# Table of change in volume per atom, maximum gap near the Fermi level, substitution energy and distance to the site's neighbours: tin-doped crystals

This table holds the change in volume per atom, maximum gap near the Fermi level, substitution energy and distance to the site's neighbours of 6 tin-doped crystals. All values were computed in VASP at the r2SCAN+D3(BJ) level.

| crystal | crystal structure | defect | change in volume (%) | max. gap near the Fermi level (eV) | substitution energy (eV) | mean distance to neighbours (Å) |
|---|---|---|---|---|---|---|
| WMoTe2SeS | Cm | Sn-doped, cell of 24 atoms | 2.53 | 0.33 | 3.754 | 2.7893 |
| ScAlSe3 | P3m1 | Sn-doped, cell of 35 atoms | 2.19 | 1.12 | 2.237 | 2.7012 |
| GeS2 | P4_2/nmc | Sn-doped, cell of 24 atoms | 2.16 | 1.52 | -0.005 | 2.3929 |
| Bi4As2Se3 | P-3m1 | Sn-doped, cell of 36 atoms | -0.05 | 0.48 | 1.257 | 3.0355 |
| BiI | C2/m | Sn-doped, cell of 24 atoms | -0.59 | 0.36 | 0.839 | 2.9714 |
| SbBr3 | R-3 | Sn-doped, cell of 32 atoms | -2.29 | 1.71 | 0.017 | 2.8107 |

The largest change in volume per atom in the set belongs to Sn-doped WMoTe2SeS at 2.53 %, the smallest to Sn-doped SbBr3 at -2.29 %. As a tendency, the crystals with the higher substitution energies are also those with the larger changes in volume per atom, with some exceptions.

This does not hold for Sn-doped BiI against Sn-doped GeS2. With 0.839 eV its substitution energy is higher than the -0.005 eV of Sn-doped GeS2, but its change in volume per atom is smaller: -0.59 % compared with 2.16 %. Taking only the 3 crystals that contain selenium, the mean change in volume per atom comes to 1.56 %, against -0.24 % for the remaining ones. Each defect is neutral, and its energy assumes that atoms are exchanged with the pure elements.